The following table contains the change in volume per atom and distance to the site's neighbours of 11 point defects in crystals that contain aluminium. None of the values are measured. They were obtained from calculations with SevenNet-0 in SevenNet 0.13.0.

| crystal | crystal structure | defect | change in volume (%) | mean distance to neighbours (Å) |
|---|---|---|---|---|
| AlB5Sb6 | P3m1 | Ge-doped, cell of 48 atoms | 1.765 | 2.605 |
| Al2InN3 | Cmc2_1 | C-doped, cell of 36 atoms | 0.951 | 1.960 |
| Al2GaInN4 | P-42m | Ti-doped, cell of 32 atoms | 0.673 | 1.963 |
| AlP | I-4m2 | Si-doped, −0.8% biaxial strain in the (001) plane, cell of 54 atoms | 0.276 | 2.421 |
| Al5GaN6 | P3m1 | 20% Si | 0.155 | 1.875 |
| Ti5TaAl2C4 | P3m1 | 25% Zn | 0.152 | 3.012 |
| GaAlAs2 | P4/mmm | Zn-doped, cell of 32 atoms | 0.050 | 2.740 |
| Al4Ni2AgRu | R-3m | 6.25% Si | −0.222 | 2.717 |
| Al4Ga4As5P3 | Pm | Si-doped, cell of 32 atoms | −0.528 | 2.412 |
| ScAl3N4 | Pmm2 | 8.33% Si | −0.616 | 1.800 |
| InAlSb2 | I-42d | Si-doped, cell of 32 atoms | −1.488 | 2.560 |

The change in volume per atom does not follow the distance to the site's neighbours in any evident way here.